For 15 lead-doped crystals we calculated the maximum gap near the Fermi level and distance to the site's neighbours with r2SCAN+rVV10, using the unnamed code. The results are collected in the table below.

| crystal | crystal structure | defect | max. gap near the Fermi level (eV) | mean distance to neighbours (Å) |
|---|---|---|---|---|
| ScVO4 | I4_1/a | Pb-doped, cell of 24 atoms | 2.390 | 2.0522 |
| ScTaO4 | P2/c | Pb-doped, cell of 24 atoms | 2.289 | 2.2805 |
| Sr2NbAlO6 | Fm-3m | Pb-doped, cell of 40 atoms | 2.082 | 2.1692 |
| RbScO2 | P6_3/mmc | Pb-doped, −4.5% biaxial strain in the (0001) plane, cell of 32 atoms | 1.842 | 2.2874 |
| ZnGa2O4 | spinel | Pb-doped, cell of 28 atoms | 1.808 | 2.2541 |
| YGaO3 | P6_3cm | Pb-doped, cell of 30 atoms | 1.687 | 2.2605 |
| Sc2O3 | C2/m | Pb-doped, cell of 30 atoms | 1.604 | 2.3094 |
| SiSn6O8 | F-43m | Pb-doped, cell of 30 atoms | 1.453 | 2.2255 |
| HgO | P3_221 | Pb-doped, cell of 24 atoms | 1.183 | 2.4440 |
| Ga3InS4 | P3m1 | Pb-doped, cell of 32 atoms | 0.654 | 2.6759 |
| Si | diamond | Pb-doped, cell of 54 atoms | 0.637 | 2.5576 |
| Zn2GaAgSe4 | I-42m | Pb-doped, cell of 32 atoms | 0.552 | 2.7612 |
| ScAlInN3 | P-3m1 | Pb-doped, cell of 48 atoms | 0.534 | 2.3511 |
| ZnGeAs2 | I-42d | Pb-doped, cell of 40 atoms | 0.527 | 2.6640 |
| SnSe2 | CdI2 type | Pb-doped, cell of 27 atoms | 0.223 | 2.8009 |

Crystals with a larger maximum gap near the Fermi level generally have a smaller distance to the site's neighbours. The comparison of Pb-doped RbScO2 with Pb-doped SiSn6O8 runs counter to this trend. Although Pb-doped RbScO2 has the larger maximum gap near the Fermi level of the two (1.842 eV against 1.453 eV), its distance to the site's neighbours is larger (2.2874 Å against 2.2255 Å). The same holds for Pb-doped Ga3InS4 relative to Pb-doped ScAlInN3. Although the maximum gap near the Fermi level of Pb-doped Ga3InS4 (0.654 eV) is larger than that of Pb-doped ScAlInN3 (0.534 eV), the distance to the site's neighbours of Pb-doped Ga3InS4 (2.6759 Å) is larger than that of Pb-doped ScAlInN3 (2.3511 Å). Averaged over the 9 crystals that contain oxygen, the distance to the site's neighbours is 2.2536 Å. For the other crystals the mean is 2.6351 Å.